For 14 films that contain gallium, we calculated the minimum direct gap and electron affinity with PBEsol in Quantum ESPRESSO, and the results are collected below.

```
crystal              crystal structure                     film  minimum direct gap (eV)  electron affinity (eV)
GaF3(10-10)                       R-3c                    5.7 Å                     3.73                    6.02
AlGaB2N4(010)                       Cm                    5.7 Å                     2.49                    2.93
AlGa2N3(10-10)                       –   8 Å, Al at the surface                     1.90                    3.67
Ga2AsP(11-20)                      R3m                    3.9 Å                     1.85                    3.76
GaP(110)                             –    8 Å, P at the surface                     1.71                    4.24
Al3Ga5In2N10(11-20)                  –   8 Å, In at the surface                     1.42                    4.11
GaInAsN(11-20)                    P3m1                    3.6 Å                     1.39                    3.79
AlGaAsP(010)                    Pmc2_1                    6.8 Å                     1.28                    4.03
AlGa2SbP2(11-20)                     –   8 Å, Sb at the surface                     1.17                    4.20
Ga2In3As3P2(11-20)                 R3m                    8.3 Å                     1.15                    3.96
ScGa2InN4(010)                       –  12 Å, Sc at the surface                     1.01                    2.51
Al4Ga2Bi3Sb3(11-20)                  –   9 Å, Bi at the surface                     0.96                    3.89
GaAgO2(110)                      I-42d                    7.2 Å                     0.88                    5.40
ZnGaTlO4(11-20)                    R3m                    8.5 Å                     0.63                    5.42
```

Set against each other, the minimum direct gap and the electron affinity of these crystals show no clear connection. GaF3(10-10) has the largest minimum direct gap in the table, at 3.73 eV, while ZnGaTlO4(11-20) has the smallest minimum direct gap, at 0.63 eV.